The following table collects the calculated band gap and volume per atom of 16 crystals of space group C2/m that contain tellurium. The calculations were carried out in the unnamed code at the r2SCAN level. Unlike the other columns, the mean atomic mass is obtained from the formula and not from calculation.

| crystal | mean atomic mass (u) | band gap (eV) | volume per atom (Å³) |
|---|---|---|---|
| Mg6TeSe5 | 55.7 | 2.026 | 21.5 |
| Ca2Mg4TeS5 | 38.8 | 2.148 | 20.8 |
| HgSn2Pb3Te6 | 152.1 | 0.000 | 32.9 |
| ZnSn2Pb3Te6 | 140.8 | 0.303 | 32.3 |
| MgSn2Pb3Te6 | 137.4 | 0.773 | 32.7 |
| Ca2Mg4Te5S | 70.6 | 1.629 | 26.8 |
| Sr2NiTeO6 | 45.8 | 1.520 | 14.6 |
| Tl2BiSbTe4 | 156.2 | 0.468 | 34.9 |
| GaInTe3 | 113.5 | 0.000 | 31.9 |
| GeSnTe2 | 111.6 | 0.181 | 29.7 |
| Cs2BiSbTe4 | 138.4 | 1.010 | 40.7 |
| AgInTe2 | 119.5 | 0.000 | 27.2 |
| Zn6Te5Se | 92.4 | 0.000 | 22.8 |
| Sn6Te5Se | 119.1 | 0.000 | 31.4 |
| Pb2TeSe | 155.2 | 0.862 | 32.1 |
| SnPb3Te4 | 156.3 | 0.780 | 34.2 |

The volume per atom ranges from 14.6 Å³ for Sr2NiTeO6 to 40.7 Å³ for Cs2BiSbTe4. A higher mean atomic mass goes, as a rule, with a larger volume per atom. Of Pb2TeSe and Cs2BiSbTe4, it is Pb2TeSe that has the higher mean atomic mass (155.2 u, against 138.4 u for Cs2BiSbTe4). Its volume per atom, however, is smaller: 32.1 Å³ against 40.7 Å³. The tendency is also violated by AgInTe2 relative to GaInTe3. With 119.5 u, the mean atomic mass of AgInTe2 is higher than the 113.5 u of GaInTe3, whereas the volume per atom of AgInTe2 is smaller, at 27.2 Å³ against 31.9 Å³.